## Volume per atom, maximum zone-centre phonon frequency without LO shift, bulk modulus and formation energy for crystals that contain tin

Calculated volume per atom, maximum zone-centre phonon frequency without LO shift, bulk modulus and formation energy for 13 crystals that contain tin are given in the table. The calculations used LDA as implemented in SIESTA.

\begin{tabular}{lrrrr}
\hline
crystal & volume per atom (Å³) & max. phonon at Γ, no LO shift (cm⁻¹) & bulk modulus (GPa) & formation energy (eV/atom) \\
\hline
SnPb2TeSe2 (I4/mmm) & 29.00 & 113 & 55 & -0.48 \\
TiSnSe3S (Cm) & 22.48 & 325 & 41 & -0.79 \\
WSnSe4 (P-6m2) & 22.06 & 277 & 49 & -0.20 \\
Ca3SnS (Pm-3m) & 27.66 & 398 & 47 & -1.33 \\
Ca3SnSe (Pm-3m) & 30.09 & 342 & 43 & -1.06 \\
GeSnO4 (Cmmm) & 10.78 & 788 & 212 & -1.88 \\
Cd2Sn2Se3S (R3m) & 23.52 & 215 & 70 & -0.52 \\
MgSn3O4 (Pmm2) & 16.90 & 616 & 38 & -1.77 \\
NbSnS4 (P-6m2) & 19.36 & 367 & 59 & -0.78 \\
PtSnTe4 (P-3m1) & 26.85 & 169 & 65 & -0.23 \\
TaSnSe4 (P2/m) & 23.88 & 220 & 45 & -0.55 \\
Sn3TeSeS (P3m1) & 26.71 & 200 & 60 & -0.48 \\
CdSn5O6 (Cm) & 16.65 & 551 & 55 & -1.53 \\
\hline
\end{tabular}

The highest maximum zone-centre phonon frequency without LO shift in the table belongs to GeSnO4 (788 cm⁻¹), and the lowest to SnPb2TeSe2 (113 cm⁻¹). There is a general tendency for the formation energy to be lower in crystals whose maximum zone-centre phonon frequency without LO shift is higher, with some departures. An exception is WSnSe4: its maximum zone-centre phonon frequency without LO shift (277 cm⁻¹) is higher than that of SnPb2TeSe2 (113 cm⁻¹), yet its formation energy (−0.20 eV/atom) is higher than that of SnPb2TeSe2 (−0.48 eV/atom).